The maximum shift of a host atom and defect formation energy given here for 16 lithium interstitials are calculated values, obtained with PET-OMat-S in UPET 0.3.1.

| crystal | crystal structure | defect | max. shift of a host atom (Å) | defect formation energy (eV) |
|---|---|---|---|---|
| LiSnCl3 | R3c | Li interstitial, cell of 31 atoms | 1.708 | −0.7 |
| CsCaCl3 | Cmmm | Li interstitial, −1.5% biaxial strain in the (110) plane, cell of 31 atoms | 0.593 | 0.2 |
| SiO2 | P6_322 | Li interstitial, cell of 37 atoms | 0.504 | −0.4 |
| YScSi2O7 | C2 | Li interstitial, cell of 34 atoms | 0.343 | −0.1 |
| SrMgSe2 | R-3m | Li interstitial, −1.5% biaxial strain in the (0001) plane, cell of 29 atoms | 0.271 | 0.3 |
| Zn2GeO4 | I-42d | Li interstitial, cell of 29 atoms | 0.251 | 0.0 |
| Zr3N4 | I-43d | Li interstitial, cell of 29 atoms | 0.220 | 0.5 |
| YAl2N3 | Cmc2_1 | Li interstitial, cell of 37 atoms | 0.215 | 1.1 |
| Mg4CdS5 | R3m | Li interstitial, cell of 31 atoms | 0.142 | −0.2 |
| CdS | wurtzite | Li interstitial, cell of 37 atoms | 0.138 | −0.6 |
| GaB2As3 | P3m1 | Li interstitial, cell of 25 atoms | 0.120 | 0.7 |
| GaN | wurtzite | Li interstitial, +2% biaxial strain in the (0001) plane, cell of 37 atoms | 0.107 | 0.9 |
| SiC | zinc blende | Li interstitial, cell of 55 atoms | 0.081 | 1.0 |
| GaSb | zinc blende | Li interstitial, cell of 33 atoms | 0.076 | −0.4 |
| SiGe6Sn5 | P31m | Li interstitial, cell of 37 atoms | 0.071 | −0.4 |
| Si5Sn3 | P-43m | Li interstitial, cell of 33 atoms | 0.047 | −0.2 |

With 1.708 Å, the maximum shift of a host atom of the Li interstitial in LiSnCl3 is the largest in the table. That of the Li interstitial in Si5Sn3, 0.047 Å, is the smallest. The defect formation energy shows no clear dependence on the maximum shift of a host atom among these crystals. A mean maximum shift of a host atom of 0.609 Å is found for the 3 crystals that contain tin. The others average 0.235 Å. All defects are taken as neutral. Their energies are given for atoms exchanged with the pure elements.